Computed minimum direct gap, Poisson's ratio and Young's modulus across crystals of space group I-4m2

The table below lists the minimum direct gap, Poisson's ratio and Young's modulus of 6 crystals of space group I-4m2, calculated with LDA in the unnamed plane-wave code.

\begin{tabular}{lrrr}
\hline
crystal & minimum direct gap (eV) & Poisson's ratio & Young's modulus (GPa) \\
\hline
ScNbSiGeO8 & 3.522 & 0.31 & 259 \\
YNbSiGeO8 & 3.251 & 0.31 & 243 \\
NbAlSiGeO8 & 3.854 & 0.36 & 200 \\
LaNbSiGeO8 & 2.733 & 0.34 & 197 \\
YNbSiGeS8 & 0.761 & 0.32 & 94 \\
Sc2SeO2 & 0.802 & 0.40 & 82 \\
\hline
\end{tabular}

Where Poisson's ratio is higher, Young's modulus is usually lower. Against the tendency, NbAlSiGeO8 shows a higher Poisson's ratio than YNbSiGeS8 (0.36 vs. 0.32), while its Young's modulus is higher (200 GPa vs. 94 GPa). These results say nothing about whether each crystal can be made. Several of the candidates exist only on paper.